Table contents: formation energy, elastic constant C11 and shear modulus of 11 crystals of space group P-3m1 that contain sulfur, from PBEsol calculations performed with Quantum ESPRESSO.

| crystal | formation energy (eV/atom) | C11 (GPa) | shear modulus (GPa) |
|---|---|---|---|
| In3Te2S | -0.3259 | 73 | 14 |
| Ba3SeS2 | -2.1105 | 76 | 25 |
| CdPb2S3 | -0.5471 | 100 | 27 |
| BaPb2S3 | -1.0686 | 91 | 29 |
| Sn3Te2S | -0.3361 | 91 | 31 |
| Pb6SeS5 | -0.5565 | 101 | 33 |
| Sr3SeS2 | -2.1613 | 92 | 33 |
| SnPb2S3 | -0.5297 | 102 | 33 |
| BaCa2S3 | -2.1551 | 95 | 34 |
| SrCa2S3 | -2.2105 | 107 | 39 |
| Ca3SeS2 | -2.1612 | 108 | 39 |

In most cases the shear modulus is lower where the formation energy is higher. Compared with Ba3SeS2, SnPb2S3 has a higher formation energy (-0.5297 eV/atom against -2.1105 eV/atom), while its shear modulus is higher (33 GPa against 25 GPa). Averaged over the 3 crystals that contain calcium, the formation energy is -2.1756 eV/atom. The other crystals average -0.9545 eV/atom. Among the listed crystals, formation energy is highest for In3Te2S (-0.3259 eV/atom) and lowest for SrCa2S3 (-2.2105 eV/atom).